Crystals of two elements: calculated effective electron mass and minimum direct gap

This table collects PBEsol+SOC results for the effective electron mass and minimum direct gap of 9 crystals of two elements. I performed the calculations with Elk. For the crystal structures, I relied on a prior relaxation performed with PBEsol. I list the mean atomic mass for reference. It follows from the chemical formula rather than from the calculations.

| crystal | structure | electron mass (mₑ) | mean atomic mass (u) | minimum direct gap (eV) |
|---|---|---|---|---|
| Rb2Se | antifluorite | 0.308 | 83.30 | 2.07 |
| NaI | rock salt | 0.255 | 74.95 | 3.26 |
| SnC | zinc blende | 0.078 | 65.36 | 0.76 |
| RbCl | CsCl type | 0.358 | 60.46 | 4.98 |
| K2Se | antifluorite | 0.315 | 52.39 | 2.16 |
| Na2Se | antifluorite | 0.225 | 41.65 | 1.87 |
| Li2Se | antifluorite | 0.368 | 30.95 | 3.23 |
| TiC | zinc blende | 0.508 | 29.94 | 0.33 |
| SiC | zinc blende | 0.288 | 20.05 | 4.45 |

No consistent trend links the effective electron mass to the minimum direct gap among these crystals. The series Li2Se 3.23 eV, Na2Se 1.87 eV, K2Se 2.16 eV, Rb2Se 2.07 eV shows a minimum direct gap that changes direction along the group.